## Calculated maximum atomic spin moments for crystals of three elements

We run PBEsol calculations in VASP on 11 crystals of three elements and collect their maximum atomic spin moments in the table below. Before these calculations, we relax the crystal structures with a different method, PBE. The mean atomic mass in the table doesn't come from the calculations. We get it straight from the formula.

<table>
<tr><th>crystal</th><th>max. spin moment of an atom (μB)</th><th>mean atomic mass (u)</th></tr>
<tr><td>FePt2Re (Pmmm)</td><td>2.664</td><td>158</td></tr>
<tr><td>CrFePt2 (Pmmm)</td><td>2.897</td><td>125</td></tr>
<tr><td>Co3Ag3Sn2 (R-3m)</td><td>1.675</td><td>92</td></tr>
<tr><td>AlCo8W3 (R3m)</td><td>0.827</td><td>87</td></tr>
<tr><td>SrMn2As2 (P-3m1)</td><td>3.658</td><td>69</td></tr>
<tr><td>FeCuSe2 (P3m1)</td><td>3.173</td><td>69</td></tr>
<tr><td>Cr2CuSe4 (spinel)</td><td>2.881</td><td>69</td></tr>
<tr><td>MoSn3S8 (R-3m)</td><td>0.964</td><td>59</td></tr>
<tr><td>Y3TiO6 (R3)</td><td>0.740</td><td>41</td></tr>
<tr><td>MnCu6O8 (R-3m)</td><td>2.695</td><td>38</td></tr>
<tr><td>TiCrN2 (P3m1)</td><td>2.051</td><td>32</td></tr>
</table>

SrMn2As2 has the largest maximum atomic spin moment in the table, 3.658 μB, and Y3TiO6 has the smallest, 0.740 μB. Maximum atomic spin moment goes up and down with no clear relation to mean atomic mass in these crystals. We get a mean maximum atomic spin moment of 2.916 μB for the 3 crystals that contain copper and 1.934 μB for all the others.